For 6 crystals that contain nitrogen, I ran optB86b-vdW calculations in VASP 6.6.1 and collected the mean nearest-neighbour distance and Fermi velocity in the table below.

| crystal | structure | mean nearest-neighbour distance (Å) | mean Fermi velocity (×10⁵ m/s) |
|---|---|---|---|
| TiN | rock salt | 2.1162 | 6.973 |
| CuSiN2 | P-6m2 | 1.7844 | 5.615 |
| NaTiBrN | R3m | 2.3735 | 1.582 |
| WN | NiAs type | 2.1872 | 7.941 |
| ZrHf2N | Cmmm | 2.2295 | 3.866 |
| HfN | NiAs type | 2.2608 | 4.999 |

There is a tendency for the mean nearest-neighbour distance to be smaller where the Fermi velocity is higher. Compare WN with CuSiN2: at 7.941 ×10⁵ m/s against 5.615 ×10⁵ m/s, the Fermi velocity of WN is higher, while its mean nearest-neighbour distance of 2.1872 Å is larger than the 1.7844 Å of CuSiN2. Of all entries, NaTiBrN has the largest mean nearest-neighbour distance (2.3735 Å), while the mean nearest-neighbour distance of CuSiN2 is smallest (1.7844 Å).